### Computed minimum direct gap, volume per atom and density of crystals of space group P6_3mc

Here you will find calculated values of the minimum direct gap, volume per atom and density for 13 crystals of space group P6_3mc. The calculations were done with r2SCAN+rVV10 in VASP. The mean atomic mass depends only on the formula and is listed for reference, not as a calculated result.

```
crystal  mean atomic mass (u)  minimum direct gap (eV)  volume per atom (Å³)  density (g/cm³)
SrSnS3                  60.50                     0.50                  25.4              4.0
TaBC2                   53.95                     0.56                  10.6              8.5
GaInTe2                109.94                     0.63                  33.1              5.5
VBiC2                   70.99                     0.83                  17.2              6.8
SnSe2                   92.22                     1.00                  26.3              5.8
SnSeS                   76.58                     1.33                  24.8              5.1
WTeSe                  130.14                     1.38                  23.1              9.4
GaInS2                  62.17                     1.47                  23.8              4.3
TaGaC2                  68.67                     1.49                  13.3              8.6
BiTeCl                 124.01                     1.51                  33.1              6.2
SnS2                    60.94                     1.85                  23.0              4.4
YTeCl                   83.99                     2.46                  31.0              4.5
SrSnO3                  50.87                     3.01                  16.0              5.3
```

There is no clear connection between the density and the minimum direct gap among these crystals. The minimum direct gap ranges from 0.50 eV for SrSnS3 to 3.01 eV for SrSnO3.